## Crystals that contain osmium compared by maximum atomic spin moment and volume per atom

VASP calculations with PBE+U give the maximum atomic spin moment and volume per atom of the 10 crystals that contain osmium listed here.

```
crystal,max. spin moment of an atom (μB),volume per atom (Å³)
EuOs2Si2 (Fddd),6.7,19.54
V2OsReO8 (P2_1/m),1.8,10.89
CoOsO4 (C2/m),2.6,10.82
Sr3MnOs2O9 (Cmcm),4.5,13.44
Gd2GaOs2B2 (C2/c),6.9,16.39
Eu6Ga16Os7 (Fm-3m),6.7,18.56
La4Fe2Os4O19 (I222),4.2,12.91
Fe2OsReO8 (P2_1/m),4.2,10.96
EuOsC2 (Cmcm),6.7,15.74
Ba3NiOs2O9 (P6_3/mmc),1.8,13.86
```

Crystals with a larger volume per atom mostly have a larger maximum atomic spin moment as well. Counter to this, the maximum atomic spin moment of Ba3NiOs2O9 (1.8 μB) is smaller than that of Fe2OsReO8 (4.2 μB), although Ba3NiOs2O9 has the larger volume per atom (13.86 Å³ against 10.96 Å³). Likewise, the larger volume per atom of EuOs2Si2 relative to Gd2GaOs2B2 (19.54 Å³ vs. 16.39 Å³) coincides with a smaller maximum atomic spin moment (6.7 μB vs. 6.9 μB). The mean maximum atomic spin moment is 3.2 μB for the 6 crystals that contain oxygen and 6.8 μB for all others.